For this part of the report, 6 crystals that contain aluminium were calculated with PBEsol in VASP, and their net spin moment per atom, formation energy, magnetocrystalline anisotropy per volume and mean nearest-neighbour distance are given in the table.

```
crystal        structure  net moment per atom (μB)  formation energy (eV/atom)  magnetic anisotropy per volume, positive for an easy axis (MJ/m³)  mean nearest-neighbour distance (Å)
Al2Fe4Co            R-3m                     1.077                      -0.270                                                               1.28                               2.3906
Al3Co4Ge            Pmmm                     0.171                      -0.522                                                              -0.01                               2.4258
Ti2MnAl2FeNi2      P-4m2                     0.067                      -0.510                                                              -0.01                               2.5097
Mn12Al3Ga          Im-3m                     1.123                      -0.003                                                               0.00                               2.5373
Ti2MnAl2FePd2      P-4m2                     0.105                      -0.561                                                              -0.02                               2.5880
Ti2MnAl2FePt2      P-4m2                     0.123                      -0.748                                                              -0.63                               2.5913
```

Crystals with a higher magnetocrystalline anisotropy per volume tended to have a higher formation energy as well. This did not hold for Al2Fe4Co and Mn12Al3Ga. The magnetocrystalline anisotropy per volume of Al2Fe4Co was higher, 1.28 MJ/m³ against 0.00 MJ/m³, yet its formation energy was lower, -0.270 eV/atom against -0.003 eV/atom. Going down the group in the series Ti2MnAl2FeNi2 -0.01 MJ/m³, Ti2MnAl2FePd2 -0.02 MJ/m³, Ti2MnAl2FePt2 -0.63 MJ/m³, the magnetocrystalline anisotropy per volume fell each time. Of all the crystals in the table, Al2Fe4Co had the highest magnetocrystalline anisotropy per volume (1.28 MJ/m³), and Ti2MnAl2FePt2 had the lowest magnetocrystalline anisotropy per volume (-0.63 MJ/m³). Averaged over the 3 crystals that contain titanium, the magnetocrystalline anisotropy per volume was -0.22 MJ/m³. For the other crystals it was 0.42 MJ/m³.